### Table of change in volume per atom and substitution energy for point defects in crystals that contain gallium

This table lists change in volume per atom and substitution energy for 7 point defects in crystals that contain gallium. All values were calculated with PBEsol in the unnamed code.

| crystal | crystal structure | defect | change in volume (%) | substitution energy (eV) |
|---|---|---|---|---|
| GaCuSe2 | P-4m2 | Zn-doped, cell of 32 atoms | −0.43 | 0.0 |
| GaInSb2 | Cm | Cd-doped, cell of 24 atoms | −0.88 | 0.4 |
| Ga2SbAs | R3m | Ge-doped, cell of 28 atoms | −0.23 | 0.7 |
| GaIn4Sb5 | R3m | Pb-doped, cell of 30 atoms | 1.38 | 0.9 |
| Ga4Ru3 | C2/m | Hg-doped, −0.5% biaxial strain in the (100) plane, cell of 35 atoms | 0.41 | 1.0 |
| ZnGa2S4 | P-42m | P-doped, cell of 28 atoms | 0.62 | 2.0 |
| GaN | zinc blende | Sb-doped, cell of 32 atoms | 3.56 | 4.4 |

The substitution energy ranges from 0.0 eV for Zn-doped GaCuSe2 to 4.4 eV for Sb-doped GaN. The substitution energies mostly follow the changes in volume per atom. A crystal with a larger change in volume per atom usually has a higher substitution energy. Compare Zn-doped GaCuSe2 with Cd-doped GaInSb2. The change in volume per atom of Zn-doped GaCuSe2, −0.43 %, is larger than the −0.88 % of Cd-doped GaInSb2. The substitution energy of Zn-doped GaCuSe2, 0.0 eV, is lower than the 0.4 eV of Cd-doped GaInSb2. This goes against the tendency.

All defects are neutral. Their energies refer to atoms exchanged with the pure elements.